The table below collects the calculated volume per atom and density of 15 crystals of two elements, obtained with PET-MAD-S 1.6+D3(BJ) in UPET 0.3.1. Unlike the other columns, the mean atomic mass comes from the formula, not from the calculations.

```
crystal,structure,volume per atom (Å³),mean atomic mass (u),density (g/cm³)
MgCl2,Cmcm,25.29,31.74,2.08
CrO3,Ama2,13.88,25.00,2.99
CaF2,P4/mmm,13.43,26.02,3.22
SnO2,C222_1,21.23,50.24,3.93
Sc2O3,Pbcn,11.17,27.58,4.10
GaP,zinc blende,19.92,50.35,4.20
TeBr4,I4_1/amd,34.05,89.44,4.36
SrF2,Pnma,14.58,41.87,4.77
Cs3Bi,Fm-3m,48.80,151.93,5.17
Y2O3,R-3c,14.46,45.16,5.19
CdI2,P6_3mc,35.55,122.07,5.70
CuI,zinc blende,26.60,95.22,5.95
PbI2,P6_3mc,42.67,153.67,5.98
ZrO2,fluorite,10.86,41.07,6.28
AuCl,I4_1/amd,24.33,116.21,7.93
```

With 7.93 g/cm³, AuCl has the highest density in the table, and MgCl2 has the lowest, at 2.08 g/cm³. A higher mean atomic mass is, for the most part, accompanied by a higher density. One exception is TeBr4: its mean atomic mass is higher than that of ZrO2 (89.44 u against 41.07 u), yet its density, 4.36 g/cm³, is lower than that of ZrO2, 6.28 g/cm³. Although the atoms of TeBr4 are heavier than those of ZrO2, each occupies more space, 34.05 Å³ against 10.86 Å³, and this makes TeBr4 the less dense crystal. For the 3 crystals that contain iodine, the density averages 5.88 g/cm³, whereas the other crystals average 4.52 g/cm³.